For 10 crystals that contain oxygen, the mean nearest-neighbour distance and maximum atomic spin moment given below were obtained from PBEsol calculations carried out in GPAW 26.7.0. The mean atomic mass is included for reference. It is derived from the formula rather than from the calculations.

```
crystal           mean nearest-neighbour distance (Å)  mean atomic mass (u)  max. spin moment of an atom (μB)
MgFeO2 (R-3m)                                    2.10                 28.04                              3.48
Mn2SeO (R-3m)                                    2.32                 51.21                              3.87
MnRu2BiO6 (R3)                                   2.00                 56.21                              2.72
TaFePb2O6 (Pmna)                                 2.10                 74.72                              3.31
MgMnO2 (R-3m)                                    2.15                 27.81                              4.32
V3O4 (Fd-3m)                                     1.91                 30.97                              1.57
CuCrO2 (C2/m)                                    1.88                 36.88                              2.55
MgNiO2 (R-3m)                                    2.09                 28.75                              1.56
FeRuBi2O6 (R-3m)                                 2.06                 67.09                              3.72
CaFe2O4 (Cmcm)                                   1.98                 30.82                              3.12
```

A larger mean nearest-neighbour distance is, for most entries, accompanied by a larger maximum atomic spin moment. MgNiO2 and CaFe2O4 run counter to this tendency. With 2.09 Å, MgNiO2 has a larger mean nearest-neighbour distance than CaFe2O4 with 1.98 Å, but a smaller maximum atomic spin moment: 1.56 μB compared with 3.12 μB.

TaFePb2O6 and FeRuBi2O6 form another such case. With 2.10 Å, TaFePb2O6 has a larger mean nearest-neighbour distance than FeRuBi2O6 with 2.06 Å, but its maximum atomic spin moment is smaller, at 3.31 μB against 3.72 μB. For MgFeO2 and MgNiO2, the mean nearest-neighbour distance is almost the same (2.10 Å versus 2.09 Å), whereas the maximum atomic spin moment differs clearly (3.48 μB versus 1.56 μB).